Ionisation energy, electron affinity and band gap, calculated for films that contain sodium

Listed below are ionisation energy, electron affinity and band gap of 9 films that contain sodium. All values were calculated with LAK using VASP 6.6.1. Before these calculations, all structures had been relaxed with PBE.

```
crystal          crystal structure                    film  ionisation energy (eV)  electron affinity (eV)  band gap (eV)
NaLiCl2(110)                     –  8 Å, Li at the surface                    7.32                     2.1          5.258
Na3BrCl2(11-20)              P-6m2                   8.0 Å                    6.99                     2.1          4.887
KNaCl2(110)                      –   8 Å, K at the surface                    5.99                     0.9          5.132
NaYbS2(11-20)                 R-3m                   7.8 Å                    5.47                     2.3          3.155
Na2HgO2(110)                     –  7 Å, Hg at the surface                    5.11                     2.8          2.362
NaBiSeS(11-20)                 R3m                   8.3 Å                    5.10                     3.0          2.104
NaBiTeSe(11-20)                R3m                   6.5 Å                    4.78                     4.0          0.825
NaBiO2(001)                   C2/c                   9.6 Å                    4.72                     2.4          2.354
NaLaO2(110)               I4_1/amd                  10.2 Å                    3.75                     1.5          2.246
```

NaLiCl2(110) has the highest ionisation energy in the table, 7.32 eV. The lowest belongs to NaLaO2(110), with 3.75 eV. A larger band gap tends to go with a higher ionisation energy, though not without exceptions.

An exception is NaBiO2(001). Its band gap, 2.354 eV, is larger than that of NaBiSeS(11-20), 2.104 eV, but its ionisation energy, 4.72 eV, is lower than the 5.10 eV of NaBiSeS(11-20). Ionisation energy values of 3.75 eV for NaLaO2(110) and 4.78 eV for NaBiTeSe(11-20) give another exception: the ionisation energy of NaLaO2(110) is lower, although its band gap is larger (2.246 eV against 0.825 eV). For the 3 crystals that contain chlorine, the ionisation energy averages 6.77 eV. The remaining crystals average 4.82 eV.